**Calculated defect formation energy and density of states near the Fermi level of carbon vacancies**

Each row of the table below is one of 10 carbon vacancies. The columns give the defect formation energy and density of states near the Fermi level, which we calculated with r2SCAN in VASP.

| crystal | crystal structure | defect | defect formation energy (eV) | DOS within 0.4 eV of the Fermi level (states/eV per atom) |
|---|---|---|---|---|
| Si5C | P-6m2 | C vacancy, cell of 35 atoms | 1.51 | 0.20 |
| TiC | P6_3/mmc | C vacancy, cell of 31 atoms | 1.96 | 0.20 |
| TaSi3C4 | Cm | C vacancy (site 3 of 4), cell of 23 atoms | -1.09 | 0.26 |
| Hf2TaNbC4 | C2/m | C vacancy (site 4 of 4), cell of 31 atoms | 1.49 | 0.28 |
| TiWSi3C5 | P3m1 | C vacancy (next to 1 Si and 3 Ti), cell of 39 atoms | 1.73 | 0.31 |
| Ta2NbC3 | P-3m1 | C vacancy (next to 3 Nb and 3 Ta), cell of 23 atoms | 0.74 | 0.35 |
| Zr5Al2C3 | R-3m | C vacancy (site 2 of 2), cell of 29 atoms | 3.38 | 0.38 |
| Hf4CN2 | I4/mmm | C vacancy, cell of 34 atoms | 2.69 | 0.44 |
| RuC2 | Pmmn | C vacancy, cell of 23 atoms | 2.81 | 0.46 |
| GaMo2C | P6_3/mmc | C vacancy, cell of 31 atoms | 0.05 | 0.49 |

It was also useful to average by group. For the 3 crystals that contain silicon, the mean density of states near the Fermi level came to 0.26 states/eV per atom, compared with 0.37 states/eV per atom for the remaining crystals. Sorting the crystals by defect formation energy did not put the density of states near the Fermi level in any clear order.